The table below lists the surface energy and mean nearest-neighbour distance of 19 films that contain sulfur, calculated with MACE-MPA-0 in MACE.

| crystal | crystal structure | film | surface energy (J/m²) | mean nearest-neighbour distance (Å) |
|---|---|---|---|---|
| TaNbCS(010) | Imm2 | 6.3 Å | 1.506 | 2.24 |
| Hf3Sb2S3(10-10) | P-62m | 6.3 Å | 1.322 | 2.51 |
| CeS(110) | rock salt | 7.9 Å | 1.087 | 2.80 |
| Ni3S2(10-11) | R32 | 12.0 Å | 0.737 | 2.22 |
| BaS(110) | rock salt | 15.7 Å | 0.656 | 3.14 |
| NaLuSeS(110) | I4_1md | 11.9 Å | 0.642 | 2.68 |
| MgZn4S5(100) | I-4 | 4.3 Å | 0.617 | 2.25 |
| Zn2BeSeS2(010) | Imm2 | 5.6 Å | 0.506 | 2.21 |
| NiS(11-20) | R3m | 9.4 Å | 0.500 | 2.18 |
| MgSnCS(11-20) | R3m | 3.8 Å | 0.445 | 2.17 |
| MgCdSeS(11-20) | P3m1 | 16.7 Å | 0.354 | 2.51 |
| CdS(11-20) | wurtzite | 6.3 Å | 0.339 | 2.52 |
| TiSnS4(110) | Imma | 7.5 Å | 0.318 | 2.41 |
| LiInS2(11-20) | R3m | 7.5 Å | 0.314 | 2.47 |
| Ag3PS4(100) | Pmn2_1 | 7.5 Å | 0.228 | 2.23 |
| Pb2SeS(100) | Pmn2_1 | 8.6 Å | 0.205 | 2.84 |
| ZnS2(001) | Pa-3 | 12.0 Å | 0.197 | 2.22 |
| KCSN(010) | Pbcm | 13.1 Å | 0.196 | 1.74 |
| ZnCdSeS(11-20) | R3m | 4.1 Å | 0.176 | 2.38 |

In terms of surface energy, TaNbCS(010) comes out on top with 1.506 J/m², and ZnCdSeS(11-20) at the bottom with 0.176 J/m². No clear relation between mean nearest-neighbour distance and surface energy is seen in this table. A pair with nearly identical mean nearest-neighbour distance is TaNbCS(010) and ZnS2(001), at 2.24 Å and 2.22 Å. Their values of surface energy, 1.506 J/m² and 0.197 J/m², are quite different.